# Band gap and mean nearest-neighbour distance in a set of crystals of space group I-4

The band gap and mean nearest-neighbour distance tabulated here were calculated for 13 crystals of space group I-4. The calculations used LDA and were run in VASP 6.6.1. The mean atomic mass is not a calculated result but follows directly from the chemical formula.

\begin{tabular}{lrrr}
\hline
crystal & mean atomic mass (u) & band gap (eV) & mean nearest-neighbour distance (Å) \\
\hline
Be2SiSnN4 & 27.61 & 3.047 & 1.80 \\
Cu2ZnSnS4 & 54.93 & 0.172 & 2.28 \\
Ga2CdS4 & 54.30 & 2.167 & 2.30 \\
ZnAg2SiSe4 & 78.14 & 0.750 & 2.38 \\
AgAuHgSiSe4 & 106.17 & 0.000 & 2.41 \\
Hg2GeSe4 & 112.81 & 0.238 & 2.46 \\
SiGe5Sn2 & 78.58 & 0.000 & 2.47 \\
In5As4P & 90.48 & 0.000 & 2.57 \\
Al2CuAgTe4 & 91.97 & 1.100 & 2.58 \\
Pd3Sb & 110.25 & 0.000 & 2.61 \\
AgAuHgSiTe4 & 130.49 & 0.000 & 2.62 \\
ZnIn2Te4 & 115.06 & 0.834 & 2.67 \\
YInAg2Te4 & 116.23 & 1.061 & 2.76 \\
\hline
\end{tabular}

- Of the crystals listed, YInAg2Te4 has the largest mean nearest-neighbour distance, at 2.76 Å, and Be2SiSnN4 the smallest mean nearest-neighbour distance, at 1.80 Å.
- The mean nearest-neighbour distance and the mean atomic mass broadly rise together: entries whose mean nearest-neighbour distance is larger mostly have a mean atomic mass that is higher too.
- One departure from the trend involves Al2CuAgTe4 and Hg2GeSe4. The mean nearest-neighbour distance is 2.58 Å for Al2CuAgTe4 and 2.46 Å for Hg2GeSe4, whereas the mean atomic mass is 91.97 u and 112.81 u respectively, so the mean atomic mass of Al2CuAgTe4 is lower despite its larger mean nearest-neighbour distance.
- Likewise, SiGe5Sn2 has a larger mean nearest-neighbour distance than AgAuHgSiSe4 (2.47 Å and 2.41 Å respectively), whereas its mean atomic mass, at 78.58 u, is lower than that of AgAuHgSiSe4, at 106.17 u.

Some of the crystals considered exist only on paper, and calculations of this type give no indication of whether all of them can be made.